# Calculated mean nearest-neighbour distance and surface energy of films that contain oxygen

Listed below are 10 films that contain oxygen with their mean nearest-neighbour distance and surface energy, as obtained from MACE-MPA-0 calculations in MACE.

| crystal | crystal structure | film | mean nearest-neighbour distance (Å) | surface energy (J/m²) |
|---|---|---|---|---|
| Si2N2O(110) | Cmc2_1 | 9.3 Å | 1.6610 | 1.80 |
| Ge2N2O(110) | Imm2 | 11.8 Å | 1.7846 | 1.53 |
| GeO2(100) | Pbcn | 6.5 Å | 1.8463 | 1.43 |
| SrTiO3(100) | I4/mcm | 8.2 Å | 2.0187 | 0.96 |
| HfTiO4(100) | C2/m | 15.4 Å | 1.9501 | 0.88 |
| YNbO4(100) | P2_1 | 15.6 Å | 2.0231 | 0.85 |
| TiSiO4(100) | Cmmm | 9.5 Å | 1.7898 | 0.71 |
| CaO(001) | rock salt | 19.4 Å | 2.3893 | 0.68 |
| CrPbO4(010) | Cmmm | 10.1 Å | 1.9937 | 0.55 |
| SnCO4(100) | I-4 | 7.3 Å | 1.5091 | 0.42 |

When the crystals are ordered by surface energy, the values of the mean nearest-neighbour distance show no clear trend. At the upper end of the range of surface energy lies Si2N2O(110) with 1.80 J/m². At the lower end lies SnCO4(100) with 0.42 J/m².